# Maximum gap near the Fermi level and distance to the site's neighbours for a set of point defects in crystals that contain gallium

The table below lists the maximum gap near the Fermi level and distance to the site's neighbours of 18 point defects in crystals that contain gallium, calculated with r2SCAN in VASP 6.6.1.

\begin{tabular}{lrrrr}
\hline
crystal & crystal structure & defect & max. gap near the Fermi level (eV) & mean distance to neighbours (Å) \\
\hline
AlGaTe2 & – & 20\% Pb, sheet & 0.6 & 3.0312 \\
AlGa2In2Sb5 & Imm2 & Cd-doped, cell of 30 atoms & 0.4 & 2.7955 \\
Ga2InSb2As & I-4m2 & Hf-doped, cell of 30 atoms & 0.6 & 2.7720 \\
Al5GaSb6 & P3m1 & Zn-doped, cell of 36 atoms & 0.7 & 2.6357 \\
Al3Ga2Sb5 & R3m & Sn-doped, cell of 30 atoms & 0.6 & 2.6355 \\
AlGa2As2P & Imm2 & Se-doped, cell of 30 atoms & 1.7 & 2.5511 \\
Al2Ga3As2P3 & Cm & Ge-doped, cell of 30 atoms & 1.5 & 2.4465 \\
AlGa4InP6 & P3m1 & Ti-doped, cell of 36 atoms & 0.5 & 2.4216 \\
ZnGaNO & Pca2\_1 & Se-doped, cell of 32 atoms & 1.5 & 2.3746 \\
Al2GaN3 & Cm & Sn-doped, cell of 36 atoms & 3.1 & 2.1363 \\
GaAlN2 & P3m1 & Sn-doped, cell of 36 atoms & 2.8 & 2.1152 \\
Ti2GaCuO6 & R3 & Co-doped, cell of 40 atoms & 0.6 & 2.1053 \\
Ga3InN4 & P3m1 & 8.33\% Sn & 0.6 & 2.0918 \\
ScAlGa2O6 & R3 & Hf-doped, cell of 40 atoms & 4.6 & 2.0875 \\
AlGaIn2O6 & P-6m2 & 5.56\% F & 2.3 & 2.0800 \\
GaBN2 & P3m1 & Sn-doped, cell of 48 atoms & 1.8 & 2.0636 \\
Al5GaN6 & P31m & O-doped, cell of 36 atoms & 3.0 & 2.0249 \\
Al6GaN7 & R3m & 4.17\% Si & 3.0 & 1.7932 \\
\hline
\end{tabular}

As a general tendency, a larger distance to the site's neighbours goes with a smaller maximum gap near the Fermi level in this table. Compare Se-doped AlGa2As2P with Co-doped Ti2GaCuO6. The distance to the site's neighbours of Se-doped AlGa2As2P is larger (2.5511 Å against 2.1053 Å), yet its maximum gap near the Fermi level (1.7 eV) is larger than that of Co-doped Ti2GaCuO6 (0.6 eV). Of the crystals in the table, 4 contain antimony. Their mean maximum gap near the Fermi level is 0.6 eV, compared with 2.0 eV for the remainder.